The density and volume per atom given here for 10 crystals of four elements are computed values. They come from PBE calculations carried out with GPAW. The mean atomic mass is given for reference. It is obtained from the formula, not from the calculations.

\begin{tabular}{lrrrr}
\hline
crystal & structure & mean atomic mass (u) & density (g/cm³) & volume per atom (Å³) \\
\hline
AlBSbAs & R3m & 58.62 & 4.61 & 21.11 \\
Zn2Cd2TeSe3 & Fmm2 & 90.01 & 5.37 & 27.84 \\
BaTi2SnO6 & Amm2 & 44.78 & 5.55 & 13.40 \\
ZrTaNbN3 & Imm2 & 67.85 & 10.09 & 11.16 \\
KZn4SbO3 & P-6m2 & 52.26 & 4.70 & 18.45 \\
InTl2CuCl6 & P-3m1 & 79.98 & 4.69 & 28.33 \\
Mg3ZnHg2Te6 & P3m1 & 108.76 & 5.26 & 34.30 \\
Rb2Sn2H5Br & P4/mmm & 49.33 & 3.60 & 22.73 \\
ZnFeSeS & Cm & 58.06 & 4.58 & 21.07 \\
ZnCdHg2S4 & P-42m & 88.40 & 5.90 & 24.86 \\
\hline
\end{tabular}

The mean atomic mass generally increases with the volume per atom. This holds for most, though not necessarily all, of the crystals. Rb2Sn2H5Br and ZrTaNbN3 run against this trend. Rb2Sn2H5Br has the larger volume per atom (22.73 Å³ against 11.16 Å³). Yet its mean atomic mass is lower, at 49.33 u against 67.85 u. Of all crystals listed, Mg3ZnHg2Te6 has the largest volume per atom (34.30 Å³). ZrTaNbN3 has the smallest volume per atom (11.16 Å³).